A comparison of formation energies across crystals that contain selenium

Using rev-vdW-DF2 in Quantum ESPRESSO, I worked out the formation energies for 10 crystals that contain selenium, and these calculated values make up the table below. It should be said that the mean atomic mass is taken from the formula and is not an output of the calculations.

| crystal | mean atomic mass (u) | formation energy (eV/atom) |
|---|---|---|
| TiSn2Se4S2 (P3m1) | 73.92 | −0.6506 |
| GeBiSbSe4 (Cm) | 102.75 | −0.2852 |
| PdPtSe2S2 (Pc) | 87.26 | −0.3123 |
| Sb4Te5Se (C2/m) | 120.40 | −0.1481 |
| TiSn3Se7S (Pm) | 82.40 | −0.5473 |
| Pd2Pt2TeSe6S (P1) | 103.04 | −0.2382 |
| Mo2SeS3 (P3m1) | 61.18 | −0.9431 |
| HfNbW2Se8 (Pmm2) | 105.90 | −0.7337 |
| W2Te3Se (Pmm2) | 138.24 | −0.1698 |
| TiNbSeS3 (P3m1) | 52.65 | −1.1868 |

On the whole, crystals with a higher mean atomic mass also have a higher formation energy, although the pattern is not perfect. HfNbW2Se8 goes against this. Its mean atomic mass is higher than that of PdPtSe2S2 (105.90 u against 87.26 u), yet its formation energy is lower (−0.7337 eV/atom against −0.3123 eV/atom). Of the crystals in the table, Sb4Te5Se has the highest formation energy (−0.1481 eV/atom) and TiNbSeS3 has the lowest formation energy (−1.1868 eV/atom). The 3 crystals that contain tellurium have a mean formation energy of −0.1854 eV/atom, whereas the others have a mean of −0.6656 eV/atom.